For 11 crystals of three elements, band gap and mean nearest-neighbour distance were computed at the r2SCAN+rVV10 level with the unnamed plane-wave code, as listed below. The mean atomic mass is derived from the composition alone, not from the calculations.

| crystal | structure | mean atomic mass (u) | band gap (eV) | mean nearest-neighbour distance (Å) |
|---|---|---|---|---|
| H4SeC7 | Pbca | 13.92 | 2.7 | 1.23 |
| GaBO3 | R-3c | 25.71 | 5.1 | 1.50 |
| Co3NiSi8 | C2/m | 38.35 | 0.0 | 2.29 |
| ZnCuO2 | P4mm | 40.23 | 0.0 | 1.94 |
| SrMoO4 | I4_1/a | 41.26 | 4.1 | 1.91 |
| Sr2CuO3 | Immm | 47.80 | 0.0 | 2.13 |
| Nb2Al3Cu | P6_3/mmc | 55.05 | 0.0 | 2.62 |
| BaZrO3 | cubic perovskite | 55.31 | 3.7 | 2.27 |
| Rb2SbCl6 | Fm-3m | 56.16 | 0.0 | 2.74 |
| CdCo2Si | P4/mmm | 64.59 | 0.0 | 2.43 |
| Ga3As2P | I-4m2 | 65.00 | 1.4 | 2.40 |

The mean nearest-neighbour distance and the mean atomic mass tend to increase together across the table. Co3NiSi8 and SrMoO4 go against this: Co3NiSi8 has the larger mean nearest-neighbour distance (2.29 Å against 1.91 Å), yet its mean atomic mass is lower, 38.35 u against 41.26 u. Rb2SbCl6 has the largest mean nearest-neighbour distance in the table, 2.74 Å, and H4SeC7 the smallest, 1.23 Å.